Worked example: band gap, ionisation energy and electron affinity of films with (11-20) faces

Consider the 7 films with (11-20) faces in the table below, whose band gap, ionisation energy and electron affinity have been obtained from revPBE+D3(BJ) calculations run in SIESTA 5.4.2. The crystal structures used here had been relaxed beforehand with another method, PBEsol.

```
crystal             crystal structure    film  band gap (eV)  ionisation energy (eV)  electron affinity (eV)
LaGaO3(11-20)                    R-3c  11.1 Å          2.911                     6.0                   3.058
Li2Ag2BrCl3(11-20)                R3m   5.7 Å          2.869                     5.4                   2.507
MgZn3CdS5(11-20)                  R3m   7.8 Å          2.849                     6.0                   3.103
AlB2N3(11-20)                    P3m1   8.2 Å          2.248                     5.1                   2.875
GaAlSb2(11-20)                    R3m   4.3 Å          1.322                     4.7                   3.400
MgGeN2(11-20)                    P3m1   8.0 Å          0.897                     4.5                   3.628
Al3In2As2P3(11-20)                R3m   6.1 Å          0.566                     5.2                   4.669
```

- The band gap is largest for LaGaO3(11-20), at 2.911 eV, and smallest for Al3In2As2P3(11-20), at 0.566 eV.
- If we order the crystals by electron affinity, the band gap mostly decreases along the list, so a larger electron affinity tends to come with a smaller band gap.
- One exception is LaGaO3(11-20) compared with Li2Ag2BrCl3(11-20). Its electron affinity of 3.058 eV exceeds the 2.507 eV of Li2Ag2BrCl3(11-20), while its band gap of 2.911 eV is larger than the 2.869 eV of Li2Ag2BrCl3(11-20).
- If we split the table, the 3 crystals that contain aluminium come to a mean band gap of 1.379 eV, and the remaining ones to 2.381 eV.